Crystals of space group P3m1 that contain selenium: lattice parameter a and density

The table listed the lattice parameter a and density of 14 crystals of space group P3m1 that contain selenium, calculated with rev-vdW-DF2 in VASP 6.6.1. Mean atomic masses were taken from the composition given by each formula and were not part of the calculated results.

```
crystal	mean atomic mass (u)	a (Å)	density (g/cm³)
Ge2Sn2SeS7	57.17	3.5832	4.4
GeSn2Se3S3	71.46	3.6968	5.0
HfTiSe2S2	74.74	3.5731	5.7
AlAgSb2Se5	85.91	3.9478	6.0
Zr2PtSe4S2	84.17	3.7033	6.1
WSnSeS3	79.62	3.5034	6.2
Nb2W2SeS7	71.41	3.2568	6.3
Zr3MoTe4Se4	99.66	3.6829	6.3
W2Sn3Se5S5	85.26	3.6008	6.3
SnSeO	71.23	3.6188	6.5
TiPd4Te6Se4	103.67	3.8988	7.4
Hf3WTe6Se2	136.90	3.7221	8.3
TiW3Te3Se5	114.75	3.4127	8.4
W4Te3Se5	126.08	3.3835	9.3
```

AlAgSb2Se5 showed the largest lattice parameter a in the table (3.9478 Å), while the smallest lattice parameter a, 3.2568 Å, was found for Nb2W2SeS7. No clear relation between the lattice parameter a and the mean atomic mass appeared in this table. Although the lattice parameter a of GeSn2Se3S3 (3.6968 Å) was close to that of Hf3WTe6Se2 (3.7221 Å), the mean atomic mass differed markedly between them, 71.46 u against 136.90 u. Taken separately, the 6 crystals that contain tungsten averaged 3.4799 Å in lattice parameter a, while the others averaged 3.7131 Å.